We calculate the maximum atomic spin moment and formation energy of 13 crystals of three elements. We use PBE and run the calculations in Quantum ESPRESSO. The table below shows the results. No calculation gives the mean atomic mass. We take it from the formula.

<table>
<tr><th>crystal</th><th>structure</th><th>mean atomic mass (u)</th><th>max. spin moment of an atom (μB)</th><th>formation energy (eV/atom)</th></tr>
<tr><td>TiNbO4</td><td>Pca2_1</td><td>34.1</td><td>0.3</td><td>-2.7726</td></tr>
<tr><td>TiVO4</td><td>P2_1/m</td><td>27.1</td><td>0.7</td><td>-2.6958</td></tr>
<tr><td>PdRuOs4</td><td>Cmme</td><td>161.4</td><td>0.7</td><td>0.5908</td></tr>
<tr><td>NbMnSi</td><td>P-62m</td><td>58.6</td><td>0.8</td><td>-0.5745</td></tr>
<tr><td>Ni2PdPt</td><td>R-3m</td><td>104.7</td><td>0.8</td><td>0.0035</td></tr>
<tr><td>CoNi2Cu2</td><td>I4/mmm</td><td>60.7</td><td>1.8</td><td>0.0956</td></tr>
<tr><td>HfFeNi</td><td>P-4m2</td><td>97.7</td><td>1.8</td><td>-0.3796</td></tr>
<tr><td>Co2CuAg</td><td>P-6m2</td><td>72.3</td><td>1.8</td><td>0.3464</td></tr>
<tr><td>CoNi2Pd</td><td>F-43m</td><td>70.7</td><td>2.1</td><td>0.1535</td></tr>
<tr><td>Fe2CoNi</td><td>P4mm</td><td>57.3</td><td>2.6</td><td>0.0111</td></tr>
<tr><td>Fe4PdRu</td><td>Cmme</td><td>71.8</td><td>2.8</td><td>0.0931</td></tr>
<tr><td>MnCuS2</td><td>R-3m</td><td>45.7</td><td>3.8</td><td>-0.3646</td></tr>
<tr><td>LiMnF3</td><td>Pccn</td><td>23.8</td><td>4.2</td><td>-2.6540</td></tr>
</table>

LiMnF3 has the largest maximum atomic spin moment in the table, at 4.2 μB. TiNbO4 has the smallest, at 0.3 μB. Compare the maximum atomic spin moment with the mean atomic mass. No clear trend links them in this set. Group the crystals. Those that contain manganese (3 of them) average 2.9 μB in maximum atomic spin moment. The remaining ones average 1.5 μB.